The table below lists the density and lattice parameter a of 6 crystals of space group Pm-3 that contain lead, all calculated with PET-OMat-S in UPET.

```
crystal  density (g/cm³)   a (Å)
Ta6SnPb           15.354  5.3446
V6GaPb             8.140  4.9164
Nb6SnPb            9.546  5.3561
Nb6SiPb            9.045  5.2600
Cr6GaPb            9.170  4.7421
Ta6GaPb           15.304  5.2878
```

At one end of the range is Nb6SnPb, whose lattice parameter a is largest in the table at 5.3561 Å, and at the other end is Cr6GaPb, whose lattice parameter a is smallest, at 4.7421 Å. If you sort the table by density, you will find that a higher density generally means a larger lattice parameter a. Not every pair follows this pattern. Compare Ta6SnPb and Nb6SnPb: Ta6SnPb has the higher density, 15.354 g/cm³ to 9.546 g/cm³, and still its lattice parameter a, 5.3446 Å, is smaller than the 5.3561 Å of Nb6SnPb.